Computed mean nearest-neighbour distance, work function and surface energy of films that contain thorium

Using r2SCAN in the unnamed plane-wave code, we computed the mean nearest-neighbour distance, work function and surface energy of 12 films that contain thorium. The table summarizes these results.

```
crystal         crystal structure    film  mean nearest-neighbour distance (Å)  work function (eV)  surface energy (J/m²)
ThRh2Si2(100)              I4/mmm   4.1 Å                                2.438               4.405                   1.93
ThOs2Si2(100)              I4/mmm   6.3 Å                                2.525               4.279                   2.48
ThCu2Si2(100)              I4/mmm   6.1 Å                                2.502               4.229                   1.74
ThPd2Si2(100)              I4/mmm   8.4 Å                                2.547               4.152                   1.75
ThCd2(11-20)               P6/mmm  15.1 Å                                3.067               3.953                   1.07
ThB6(311)                   Pm-3m   3.7 Å                                1.811               3.896                   2.26
ThLuAl6(11-20)              P-6m2  12.6 Å                                2.796               3.825                   1.39
ThAg2(11-20)               P6/mmm   7.2 Å                                2.942               3.712                   1.37
Th3Na(111)             Cu3Au type  14.3 Å                                3.436               3.477                   0.84
ThN(001)                rock salt   5.1 Å                                2.246               3.255                   1.29
ThWB4(010)                   Cmmm   4.8 Å                                2.053               3.190                   2.53
ThAlRh(10-10)               P-62m   6.1 Å                                2.683               2.771                   1.51
```

At 3.436 Å, Th3Na(111) shows the largest mean nearest-neighbour distance of the set. ThB6(311) shows the smallest, with 1.811 Å. A larger mean nearest-neighbour distance usually goes with a lower surface energy in this set. ThPd2Si2(100) and ThN(001) form an exception. ThPd2Si2(100) leads in mean nearest-neighbour distance, with 2.547 Å against 2.246 Å. Its surface energy is higher nonetheless, with 1.75 J/m² against 1.29 J/m². The trend likewise fails for ThOs2Si2(100) and ThRh2Si2(100). With 2.525 Å against 2.438 Å, ThOs2Si2(100) has the larger mean nearest-neighbour distance. The surface energy of ThOs2Si2(100) (2.48 J/m²) is still higher than that of ThRh2Si2(100) (1.93 J/m²). A similar mean nearest-neighbour distance does not imply a similar surface energy here. ThOs2Si2(100) and ThPd2Si2(100) have mean nearest-neighbour distances of 2.525 Å and 2.547 Å but surface energies of 2.48 J/m² and 1.75 J/m².